Calculations with PBE+D3(BJ) in Quantum ESPRESSO give the band gap and effective electron mass of the 11 crystals that contain magnesium listed below.

```
crystal    structure  band gap (eV)  electron mass (mₑ)
MgCd2SnO4       Amm2            0.6                 0.3
MgSn5O6           Pm            0.6                 0.4
MgPb3I8         P2/m            2.4                 0.4
MgSn3O4         Pmm2            0.4                 0.4
MgB2I8         P-3m1            0.8                 0.4
MgSn3O4         P4mm            1.0                 0.4
MgCdCl4         P2/c            4.0                 0.5
Mg2CdCl6       P-31m            4.2                 0.5
CaMgCl4         C2/m            5.1                 0.5
MgB2Br8        P-3m1            2.1                 0.6
Ca3MgCl8        C2/m            4.9                 0.7
```

- CaMgCl4 has the largest band gap in the table, 5.1 eV, and MgSn3O4 (Pmm2) has the smallest, at 0.4 eV.
- Crystals with a larger effective electron mass mostly have a larger band gap as well.
- The tendency does not hold for MgB2Br8 and MgCdCl4. The effective electron mass of MgB2Br8 is larger (0.6 mₑ against 0.5 mₑ), but its band gap is smaller (2.1 eV against 4.0 eV).
- A mean band gap of 4.5 eV holds for the 4 crystals that contain chlorine, against 1.1 eV for the rest.